## Calculated maximum zone-centre phonon frequencies without LO shift of crystals of three elements

We calculate maximum zone-centre phonon frequencies without LO shift for 11 crystals of three elements with PBEsol, using VASP, and list them below. Unlike the other values, the mean atomic mass follows directly from the formula.

| crystal | structure | mean atomic mass (u) | max. phonon at Γ, no LO shift (cm⁻¹) |
|---|---|---|---|
| In2Ni3Sn | P-6m2 | 87.40 | 253.5 |
| MgZn3O4 | Pmm2 | 35.56 | 551.4 |
| CsPbCl3 | R3m | 89.29 | 139.1 |
| K5AgTe3 | P-62m | 76.24 | 146.1 |
| MgZn3O4 | P3m1 | 35.56 | 586.0 |
| Mg4Te3S | Cm | 64.01 | 308.8 |
| Ba3Lu2O6 | I4/mmm | 77.99 | 585.5 |
| Sn2SbI | P3m1 | 121.52 | 137.4 |
| Zn3CdSe4 | Amm2 | 78.05 | 227.9 |
| YAgS2 | R-3m | 65.22 | 273.0 |
| TiAlCu2 | P4mm | 50.49 | 310.2 |

As a rule, where the mean atomic mass is higher, the maximum zone-centre phonon frequency without LO shift is lower. Compare Ba3Lu2O6 with Mg4Te3S: the mean atomic mass of Ba3Lu2O6 is higher at 77.99 u (against 64.01 u), but its maximum zone-centre phonon frequency without LO shift of 585.5 cm⁻¹ is higher than the 308.8 cm⁻¹ of Mg4Te3S. Of the crystals listed, 3 contain oxygen. Their mean maximum zone-centre phonon frequency without LO shift is 574.3 cm⁻¹, that of the others 224.5 cm⁻¹.